Using LDA in CP2K, we computed the mean nearest-neighbour distance and energy above the bulk of 12 sheets that contain gallium. The table summarizes these results.

```
crystal              form  mean nearest-neighbour distance (Å)  energy above the bulk (J/m²)
ScGaS3           3 layers                                2.321                          0.50
GaSb3Te2Se4  single layer                                2.748                          0.28
GaInSeS          2 layers                                2.475                          0.19
GaTlSeS      single layer                                2.499                          0.19
GaInS2           2 layers                                2.412                          0.18
GaS              2 layers                                2.313                          0.17
GaInSe2          2 layers                                2.536                          0.16
CrGaS2Br2    single layer                                2.412                          0.16
Ga2SeS       single layer                                2.376                          0.16
Ga4Se3S          2 layers                                2.391                          0.15
GaTe             2 layers                                2.527                          0.15
GaCuI4           3 layers                                2.774                          0.15
```

- GaCuI4 has the largest mean nearest-neighbour distance in the table, at 2.774 Å. GaS has the smallest, at 2.313 Å.
- We find no clear trend between the mean nearest-neighbour distance and the energy above the bulk.
- ScGaS3 and GaS have nearly the same mean nearest-neighbour distance, at 2.321 Å and 2.313 Å. Their energies above the bulk differ clearly, at 0.50 J/m² and 0.17 J/m².